For 10 crystals of four elements, we collect here the effective electron masses as calculated with LDA using GPAW. We used crystal structures relaxed earlier with PBE+D3(BJ). Unlike the other columns, the mean atomic mass comes from the formula alone rather than from the calculations.

```
crystal     structure  electron mass (mₑ)  mean atomic mass (u)
LuNbP2I2           Pm                0.91                    97
SrZrBr2O2        P4mm                0.88                    62
AlGaBN3        P6_3mc                0.82                    25
Al4TeSe2S        P3m1                0.47                    53
WMoTe2Se2        P3m1                0.45                   115
GeSn3Se4S4       P3m1                0.43                    73
Sb8TeSe4S7         Pm                0.31                    82
Sb2SeSI2       Pmc2_1                0.30                   101
GaB5P2N4         Amm2                0.24                    20
AlGa2B3P6        Amm2                0.21                    32
```

The largest effective electron mass in the table belongs to LuNbP2I2 (0.91 mₑ), and the smallest to AlGa2B3P6 (0.21 mₑ). No obvious connection between the mean atomic mass and the effective electron mass emerges from these values.

These calculations cannot show whether all of the crystals here can be made, and a few of them exist only on paper so far.